Below you find the band gaps of 7 crystals of space group Ibam. None of these values were measured. They were calculated with PBEsol in GPAW 26.7.0. The crystal structures were relaxed before these calculations. This was done with another method, PBE. The mean atomic mass is not a calculated result. It follows directly from the chemical formula.

\begin{tabular}{lrr}
\hline
crystal & mean atomic mass (u) & band gap (eV) \\
\hline
ZnSiO3 & 28 & 3.36 \\
ZnGeO3 & 37 & 2.27 \\
ZnSnO3 & 46 & 1.37 \\
Rb2MnS2 & 58 & 1.01 \\
LiAg3O2 & 60 & 0.72 \\
Rb2MnSe2 & 77 & 1.05 \\
Rb2MnTe2 & 96 & 0.91 \\
\hline
\end{tabular}

There is a tendency in the table. Crystals with a larger band gap generally show a lower mean atomic mass. It holds for most crystals, but not necessarily for all. Here is one exception. The band gap of Rb2MnSe2 is 1.05 eV, and that of Rb2MnS2 is 1.01 eV. So Rb2MnSe2 has the larger band gap. But the mean atomic mass of Rb2MnSe2 is higher: 77 u, compared with 58 u for Rb2MnS2. The method PBEsol usually underestimates band gaps. That is, its band gaps are usually smaller than measured ones.